## Crystals of four elements: calculated bulk modulus and volume per atom

This table gathers calculated values of bulk modulus and volume per atom for 14 crystals of four elements. The calculations used PET-OMAD-S and were run in UPET. The mean atomic mass comes from the formula alone and needs no calculation.

```
crystal      structure  bulk modulus (GPa)  mean atomic mass (u)  volume per atom (Å³)
AlGa2In3Sb6         C2               43.48                103.45                31.583
MgPb2TeSe2        Immm               48.78                120.71                27.285
MgZnCdS3        C222_1               63.14                 49.71                22.043
ZrZnCu2Se4         I-4               66.92                 74.95                22.476
In4B2As3P3          P1               75.84                 66.55                21.172
TaNbW2S8          Cmmm              129.27                 74.83                18.848
YAlGa2N4            Pm              155.50                 38.92                12.614
ZrNiRuSi2        I-4m2              180.88                 61.43                14.299
YSc4AlN6            C2              197.59                 31.65                11.277
GaInB2N4           R3m              213.82                 32.77                 9.428
Ti4TaNbRu6        Amm2              220.64                 89.31                14.608
Ti4Ta3VC8         C2/m              265.88                 55.08                10.153
Hf2Ta2NbC5        Imm2              269.07                 87.18                11.416
Nb2MoCN2          P3m1              276.82                 53.63                10.520
```

The bulk modulus is highest for Nb2MoCN2 (276.82 GPa) and lowest for AlGa2In3Sb6 (43.48 GPa). Crystals with a larger volume per atom tend to have a lower bulk modulus. An exception appears for Hf2Ta2NbC5 and GaInB2N4, where Hf2Ta2NbC5 has the larger volume per atom (11.416 Å³ against 9.428 Å³) but a higher bulk modulus (269.07 GPa against 213.82 GPa). For the 3 crystals that contain carbon, the bulk modulus averages 270.59 GPa. The other crystals average 126.90 GPa.